### Table of gap between filled and empty levels, maximum shift of a host atom and defect formation energy for point defects in crystals that contain tellurium

The following table holds calculated gap between filled and empty levels, maximum shift of a host atom and defect formation energy for 8 point defects in crystals that contain tellurium. We run all calculations with r2SCAN+D3(BJ) in VASP 6.6.1.

```
crystal      crystal structure                                             defect  gap between filled and empty levels (eV)  max. shift of a host atom (Å)  defect formation energy (eV)
PbBi4Te7                 P-3m1                  Pb interstitial, cell of 37 atoms                                     0.000                           0.51                         1.499
BiSbTe2Se                 P2/m                  Sb interstitial, cell of 31 atoms                                     0.000                           2.70                         2.208
Sb6Te7Se2                 C2/m                  Sb interstitial, cell of 31 atoms                                     0.000                           1.08                         1.745
BiTeI                     P3m1                 I-on-Te antisite, cell of 27 atoms                                     0.000                           0.11                         0.531
ScSb3Te2Se4                R3m                   H interstitial, cell of 31 atoms                                     0.000                           0.21                         1.139
Al2Te3                      R3         Te vacancy (site 3 of 4), cell of 29 atoms                                     0.170                           0.33                         2.823
Sb4Te3Se3                   P1  Te-on-Se antisite (site 2 of 3), cell of 30 atoms                                     0.244                           0.09                         0.166
Mo4Te3SeS4                  Cm   Te-on-S antisite (site 2 of 4), cell of 24 atoms                                     0.760                           0.15                         1.077
```

The table places the Sb interstitial in BiSbTe2Se at one end of the maximum shift of a host atom range, with 2.70 Å, and the Te-on-Se antisite in Sb4Te3Se3 at the other, with 0.09 Å. Crystals with a higher defect formation energy mostly have a larger maximum shift of a host atom as well. The tendency does not hold for the Te vacancy in Al2Te3 and the Sb interstitial in Sb6Te7Se2. With 2.823 eV against 1.745 eV, the Te vacancy in Al2Te3 has the higher defect formation energy, yet its maximum shift of a host atom (0.33 Å) is smaller than that of the Sb interstitial in Sb6Te7Se2 (1.08 Å). The defects are neutral, and their energies refer to atoms exchanged with the pure elements.